We calculated the shear modulus, bulk modulus and Poisson's ratio of 17 crystals of space group C2 with SevenNet-0 in SevenNet. The table collects the results.

```
crystal        shear modulus (GPa)  bulk modulus (GPa)  Poisson's ratio
Ta3NbN4                        147                 331             0.31
CdSi2GeO7                       60                 154             0.33
CdSi2SnO7                       56                 143             0.33
Co4Rh3Ru5                       44                 222             0.41
CdSi2PbO7                       44                 118             0.33
Na3Li2ReO6                      35                  61             0.26
Al6SbAs2P3                      34                  79             0.31
Al3BiO6                         33                  69             0.29
ZrHf5C2                         29                  79             0.34
AlGa3In6P10                     28                  63             0.30
SnCO4                           24                  82             0.37
Al3GaCd2S8                      20                  36             0.26
Mg2Ge2AsP3                      19                  59             0.35
Mg2Ge2As3P                      16                  52             0.36
TaNbAg2O6                       16                  57             0.37
Ga2CuAgTe2Se2                   12                  45             0.38
TiHg4GeSe8                       9                  19             0.29
```

The data show no clear connection between the bulk modulus and the Poisson's ratio. The 4 crystals that contain aluminium have a mean Poisson's ratio of 0.29, the others one of 0.34.